Reading a table of isotopically pure lattice thermal conductivity at 300 K and volume per atom for crystals that contain zinc

We calculated the isotopically pure lattice thermal conductivity at 300 K and volume per atom of 6 crystals that contain zinc with PBEsol, running the calculations in the unnamed code. The table gathers the results. One column needs no calculation at all: the mean atomic mass comes straight from the formula.

| crystal | lattice thermal conductivity at 300 K, single isotopes (W/(m K)) | mean atomic mass (u) | volume per atom (Å³) |
|---|---|---|---|
| ZnCdO2 (Pmn2_1) | 9.3 | 52.45 | 13.661 |
| Zn2CdTe3 (P3m1) | 4.8 | 104.33 | 29.919 |
| ZnSnSb2 (P-4m2) | 12.2 | 106.90 | 31.007 |
| ZnCu2GeTe4 (I-42m) | 10.8 | 96.94 | 26.588 |
| Zn3HgTe4 (P-43m) | 3.8 | 113.39 | 29.441 |
| Zn3CdTe4 (Pmm2) | 7.7 | 102.37 | 29.358 |

For volume per atom, the table runs from 13.661 Å³ for ZnCdO2 up to 31.007 Å³ for ZnSnSb2. As a rough rule, crystals with a higher mean atomic mass also tend to have a larger volume per atom. The trend breaks for Zn3HgTe4 and Zn2CdTe3: Zn3HgTe4 has a higher mean atomic mass (113.39 u, against 104.33 u for Zn2CdTe3), but the volume per atom of Zn3HgTe4 is smaller, at 29.441 Å³ against 29.919 Å³.